This brief collects calculated values of mean nearest-neighbour distance, elastic constant C13 and birefringence for 15 crystals that contain oxygen. All calculations were done with PBEsol in VASP 6.6.1.

```
crystal            mean nearest-neighbour distance (Å)  C13 (GPa)  birefringence, extraordinary less ordinary index
Li8GeO6 (R-3)                                     1.92         58                                             0.019
Sr2ZrHfO6 (P4/m)                                  2.18         98                                             0.018
CdSO4 (I-4)                                       1.60         11                                             0.010
RbClO4 (P4_2/nmc)                                 1.73          5                                             0.001
ScGa2InO6 (P-3m1)                                 1.98        142                                            −0.017
Mg3ZnO4 (R-3m)                                    2.11         83                                            −0.018
Al6TeO12 (R-3)                                    1.88        158                                            −0.029
LaClO (P4/nmm)                                    2.61         58                                            −0.050
Ba2HfTiO6 (P4mm)                                  2.14         87                                            −0.079
AlGaO3 (R3m)                                      1.89        108                                            −0.096
RbYO2 (R-3m)                                      2.45         36                                            −0.104
LuTaO4 (I-4m2)                                    2.00        128                                            −0.105
Al3InO6 (R-3)                                     1.89         75                                            −0.107
NaNO3 (R-3c)                                      1.49         19                                            −0.231
ZnCO3 (R-3c)                                      1.46         82                                            −0.255
```

At 0.019, the birefringence of Li8GeO6 is the highest in the set. At the other end is ZnCO3, with -0.255. There is no clear connection between the mean nearest-neighbour distance and the birefringence of these crystals. The crystals Li8GeO6 and AlGaO3 have nearly the same mean nearest-neighbour distance (1.92 Å and 1.89 Å), but clearly different values of the birefringence: 0.019 and -0.096.